# Results for crystals of three elements: minimum optical phonon frequency, c-axis Drude plasma energy and product of resistivity and mean free path

Entries: 9 crystals of three elements. Columns: minimum optical phonon frequency, c-axis Drude plasma energy and product of resistivity and mean free path, as calculated with PBEsol in the unnamed plane-wave code.

```json
[
  {"crystal": "Pt4SiGe (P4/mmm)", "min. optical phonon at Γ (cm⁻¹)": 76.09, "c-axis Drude plasma energy (eV)": 9.0, "resistivity × mean free path (×10⁻¹⁶ Ω m²)": 11.5},
  {"crystal": "Cu2AuSn (P3m1)", "min. optical phonon at Γ (cm⁻¹)": 40.52, "c-axis Drude plasma energy (eV)": 8.1, "resistivity × mean free path (×10⁻¹⁶ Ω m²)": 8.2},
  {"crystal": "TiIr2W (P4/mmm)", "min. optical phonon at Γ (cm⁻¹)": 92.32, "c-axis Drude plasma energy (eV)": 6.2, "resistivity × mean free path (×10⁻¹⁶ Ω m²)": 7.3},
  {"crystal": "Au2PdSn (P-6m2)", "min. optical phonon at Γ (cm⁻¹)": 87.49, "c-axis Drude plasma energy (eV)": 6.1, "resistivity × mean free path (×10⁻¹⁶ Ω m²)": 10.4},
  {"crystal": "ZrTaN2 (P-6m2)", "min. optical phonon at Γ (cm⁻¹)": 144.13, "c-axis Drude plasma energy (eV)": 5.8, "resistivity × mean free path (×10⁻¹⁶ Ω m²)": 12.5},
  {"crystal": "Pt2WMo (P4/mmm)", "min. optical phonon at Γ (cm⁻¹)": 94.48, "c-axis Drude plasma energy (eV)": 5.5, "resistivity × mean free path (×10⁻¹⁶ Ω m²)": 7.5},
  {"crystal": "BaMgSi3 (I-4m2)", "min. optical phonon at Γ (cm⁻¹)": 117.85, "c-axis Drude plasma energy (eV)": 4.4, "resistivity × mean free path (×10⁻¹⁶ Ω m²)": 18.9},
  {"crystal": "TiPdSi (P4/nmm)", "min. optical phonon at Γ (cm⁻¹)": 123.02, "c-axis Drude plasma energy (eV)": 3.0, "resistivity × mean free path (×10⁻¹⁶ Ω m²)": 9.4},
  {"crystal": "HfMoC (P3m1)", "min. optical phonon at Γ (cm⁻¹)": 129.31, "c-axis Drude plasma energy (eV)": 2.2, "resistivity × mean free path (×10⁻¹⁶ Ω m²)": 18.5}
]
```

The c-axis Drude plasma energy tends to fall as the minimum optical phonon frequency rises, with some exceptions. ZrTaN2 and BaMgSi3 run against this: ZrTaN2 has the higher minimum optical phonon frequency (144.13 cm⁻¹ against 117.85 cm⁻¹), yet its c-axis Drude plasma energy is higher, 5.8 eV against 4.4 eV. The minimum optical phonon frequency is highest for ZrTaN2 and lowest for Cu2AuSn, at 144.13 cm⁻¹ and 40.52 cm⁻¹.